This table lists the elastic constant C11 and Poisson's ratio of 11 crystals of space group P4/mmm. All values were calculated with PBEsol in the unnamed code.

| crystal | C11 (GPa) | Poisson's ratio |
|---|---|---|
| TiMoC2 | 600.47 | 0.219 |
| TaCrC2 | 554.28 | 0.226 |
| ZrTiN2 | 497.52 | 0.244 |
| NbPtRh2 | 442.77 | 0.272 |
| TiAlCo2 | 334.00 | 0.287 |
| CaFeO2 | 314.12 | 0.223 |
| Al6Ni3PtRu2 | 263.94 | 0.299 |
| In2Ir | 178.57 | 0.317 |
| MgZr2Ti | 153.23 | 0.296 |
| Zn2AsH | 112.66 | 0.356 |
| Y3Zn2Cu | 105.62 | 0.289 |

Start with the extremes. Zn2AsH has the highest Poisson's ratio in the table, at 0.356. TiMoC2 has the lowest, at 0.219. Now compare Poisson's ratio and elastic constant C11. Crystals with a higher Poisson's ratio mostly have a lower elastic constant C11. This is a tendency, not a strict rule.

Not every pair follows the trend. For In2Ir the Poisson's ratio is 0.317 and the elastic constant C11 is 178.57 GPa. For Y3Zn2Cu they are 0.289 and 105.62 GPa. So In2Ir has the higher Poisson's ratio, but its elastic constant C11 is higher. Take TaCrC2 and CaFeO2. By Poisson's ratio they are almost twins, at 0.226 and 0.223. By elastic constant C11 they differ clearly, at 554.28 GPa and 314.12 GPa.